# Crystals that contain silicon: density and volume per atom

UPET was used with PET-OMAD-S+D3(BJ) to calculate density and volume per atom. The calculations cover 12 crystals that contain silicon. The table below gives the results. The mean atomic mass is fixed by the composition. The calculations play no part in it.

```
crystal  structure  density (g/cm³)  mean atomic mass (u)  volume per atom (Å³)
HfSi2C3     P6_3mc              6.3                    45                11.895
HfSiO4      I4_1/a              7.9                    45                 9.482
CrSi2       P6_422              5.3                    36                11.232
GeSiC2       P-6m2              3.7                    31                14.098
SiGeN2O         Cm              3.8                    29                12.553
Si2GeO6       C222              2.9                    25                14.515
Si3GeO8       P312              2.5                    24                15.848
Si3GeO8       Cmmm              4.8                    24                 8.129
TiSi2C3     P6_3mc              3.5                    23                10.977
TiSiO4        Imm2              1.9                    23                20.575
TiSi2O6       C222              2.4                    22                15.541
Si3N4         P31c              3.2                    20                10.395
```

Sorting by density gives a rough picture of the volume per atom. Crystals with a higher density mostly have a smaller volume per atom. HfSi2C3 and Si3N4 are an example of an exception. Although the density of HfSi2C3 is higher, at 6.3 g/cm³ against 3.2 g/cm³, its volume per atom is larger, at 11.895 Å³ against 10.395 Å³. HfSi2C3 is the denser of the two crystals. Its volume per atom is larger than that of Si3N4. Its atoms, however, are heavier on average, at 45 u compared with 20 u. Another exception is SiGeN2O compared with TiSi2C3. SiGeN2O has the higher density, at 3.8 g/cm³ against 3.5 g/cm³. Its volume per atom is nonetheless larger, at 12.553 Å³ against 10.977 Å³. Density is mean atomic mass over volume per atom. SiGeN2O has the larger volume per atom, so its higher density comes from its mass. Its atoms weigh 29 u on average, and those of TiSi2C3 weigh 23 u. Consider the 3 crystals that contain titanium. Their volume per atom averages 15.698 Å³. The remaining crystals average 12.016 Å³. For TiSiO4, the volume per atom is 20.575 Å³. No other crystal in the table reaches this value. At the other end, Si3GeO8 (Cmmm) has the smallest volume per atom, 8.129 Å³.